## Calculated density of states near the Fermi level, defect formation energy and outward shift of the neighbours for point defects in crystals that contain tin

For 9 point defects in crystals that contain tin, density of states near the Fermi level, defect formation energy and outward shift of the neighbours were calculated with PBE+D3(BJ) in VASP, and the table gives the results.

| crystal | crystal structure | defect | DOS within 0.4 eV of the Fermi level (states/eV per atom) | defect formation energy (eV) | mean outward shift of neighbours (Å) |
|---|---|---|---|---|---|
| PtSnSe3S | P3m1 | Sn-on-Se antisite (site 3 of 3), cell of 24 atoms | 0.338 | 0.370 | 0.017 |
| NbSnSe2S2 | P3m1 | Sn-on-Se antisite (next to 3 Nb), cell of 24 atoms | 0.407 | 1.439 | 0.218 |
| ReSnS4 | P-6m2 | Sn vacancy, cell of 23 atoms | 0.560 | 3.156 | -0.060 |
| TaSnSe4 | P2/m | Sn vacancy, cell of 23 atoms | 0.380 | 2.037 | -0.077 |
| TaSnS4 | P-3m1 | Sn-on-S antisite (next to 3 Ta), cell of 24 atoms | 0.375 | 2.485 | 0.137 |
| GeSn3Se8 | C2/m | Sn vacancy (site 1 of 2), cell of 23 atoms | 0.260 | 2.963 | -0.340 |
| GeSnSe4 | P2/m | Se-on-Ge antisite, +1.5% biaxial strain in the (100) plane, cell of 24 atoms | 0.212 | 0.713 | 0.073 |
| CdGe2SnTe2 | R3m | Te vacancy (next to 3 Sn), cell of 23 atoms | 0.460 | 0.950 | -0.461 |
| TiSnTe2S2 | P3m1 | Ti vacancy, cell of 23 atoms | 0.471 | 3.932 | -0.013 |

The Sn-on-Se antisite in NbSnSe2S2 has the largest outward shift of the neighbours in the table, 0.218 Å. The smallest belongs to the Te vacancy in CdGe2SnTe2, with -0.461 Å. Defect formation energy and outward shift of the neighbours show no clear relation in this table. For the 3 crystals that contain germanium, the outward shift of the neighbours averages -0.243 Å. The remaining crystals average 0.037 Å. Energies are given for neutral defects, with the pure elements as the source and sink of atoms.